# Density, effective electron mass, band gap and lattice parameter a of crystals of space group Fm-3m

We calculated density, effective electron mass, band gap and lattice parameter a for 9 crystals of space group Fm-3m. The method was vdW-DF-cx, and the program was SIESTA.

<table>
<tr><th>crystal</th><th>density (g/cm³)</th><th>electron mass (mₑ)</th><th>band gap (eV)</th><th>a (Å)</th></tr>
<tr><td>NaTl2RhF6</td><td>7.0</td><td>0.969</td><td>1.73</td><td>8.495</td></tr>
<tr><td>Rb2NaRhF6</td><td>4.4</td><td>1.945</td><td>1.91</td><td>8.497</td></tr>
<tr><td>Cs2NaYF6</td><td>4.3</td><td>0.454</td><td>7.19</td><td>9.090</td></tr>
<tr><td>Rb2NaYF6</td><td>3.7</td><td>0.512</td><td>6.76</td><td>8.934</td></tr>
<tr><td>K2NaRhF6</td><td>3.6</td><td>1.925</td><td>1.95</td><td>8.392</td></tr>
<tr><td>Cs2SnCl6</td><td>3.6</td><td>0.535</td><td>2.19</td><td>10.376</td></tr>
<tr><td>K3LaBr6</td><td>2.9</td><td>0.427</td><td>3.93</td><td>11.925</td></tr>
<tr><td>CaSiF6</td><td>2.4</td><td>0.570</td><td>7.42</td><td>7.933</td></tr>
<tr><td>K3LaCl6</td><td>2.1</td><td>0.504</td><td>4.65</td><td>11.372</td></tr>
</table>

As a tendency, a larger effective electron mass goes with a smaller lattice parameter a. Rb2NaRhF6 and CaSiF6 go against the tendency. The effective electron mass is larger for Rb2NaRhF6, at 1.945 mₑ against 0.570 mₑ. Its lattice parameter a is still larger, at 8.497 Å against 7.933 Å. Rb2NaYF6 and K3LaCl6 have nearly the same effective electron mass, 0.512 mₑ and 0.504 mₑ. Their lattice parameter a differs clearly: 8.934 Å against 11.372 Å.